Calculated static permittivity, minimum direct gap, refractive index and birefringence of crystals that contain molybdenum

Below are static permittivity, minimum direct gap, refractive index and birefringence for 10 crystals that contain molybdenum. These are calculated values, obtained with PBEsol in VASP.

```json
[
  {"crystal": "Na4WMoO8 (F-43m)", "static relative permittivity": 6.2, "minimum direct gap (eV)": 4.6, "long-wavelength refractive index": 1.70, "birefringence, extraordinary less ordinary index": 0.0000},
  {"crystal": "Na2MoO4 (spinel)", "static relative permittivity": 6.3, "minimum direct gap (eV)": 4.4, "long-wavelength refractive index": 1.71, "birefringence, extraordinary less ordinary index": 0.0000},
  {"crystal": "CsInMo2O8 (P-3m1)", "static relative permittivity": 6.5, "minimum direct gap (eV)": 4.2, "long-wavelength refractive index": 1.72, "birefringence, extraordinary less ordinary index": -0.0616},
  {"crystal": "BaMoO4 (I4_1/a)", "static relative permittivity": 10.1, "minimum direct gap (eV)": 4.0, "long-wavelength refractive index": 1.92, "birefringence, extraordinary less ordinary index": -0.0039},
  {"crystal": "CaMoO4 (I4_1/a)", "static relative permittivity": 11.8, "minimum direct gap (eV)": 3.4, "long-wavelength refractive index": 2.02, "birefringence, extraordinary less ordinary index": 0.0131},
  {"crystal": "WMoPb2O8 (I-4)", "static relative permittivity": 23.9, "minimum direct gap (eV)": 2.9, "long-wavelength refractive index": 2.30, "birefringence, extraordinary less ordinary index": -0.0894},
  {"crystal": "Sr2MgMoO6 (I4/m)", "static relative permittivity": 24.2, "minimum direct gap (eV)": 2.3, "long-wavelength refractive index": 2.21, "birefringence, extraordinary less ordinary index": 0.0127},
  {"crystal": "Sr2CaMoO6 (I4/m)", "static relative permittivity": 37.4, "minimum direct gap (eV)": 2.4, "long-wavelength refractive index": 2.19, "birefringence, extraordinary less ordinary index": 0.0082},
  {"crystal": "Ba2CaMoO6 (Fm-3m)", "static relative permittivity": 40.2, "minimum direct gap (eV)": 2.2, "long-wavelength refractive index": 2.21, "birefringence, extraordinary less ordinary index": 0.0000},
  {"crystal": "In2MoO6 (P-31m)", "static relative permittivity": 41.0, "minimum direct gap (eV)": 2.1, "long-wavelength refractive index": 2.65, "birefringence, extraordinary less ordinary index": 0.1679}
]
```

Crystals with a larger minimum direct gap mostly have a lower static permittivity. An exception: Sr2CaMoO6 has a larger minimum direct gap than Sr2MgMoO6 (2.4 eV against 2.3 eV), yet its static permittivity of 37.4 is higher than the 24.2 of Sr2MgMoO6. The largest minimum direct gap is found for Na4WMoO8, with 4.6 eV. The smallest is found for In2MoO6, with 2.1 eV.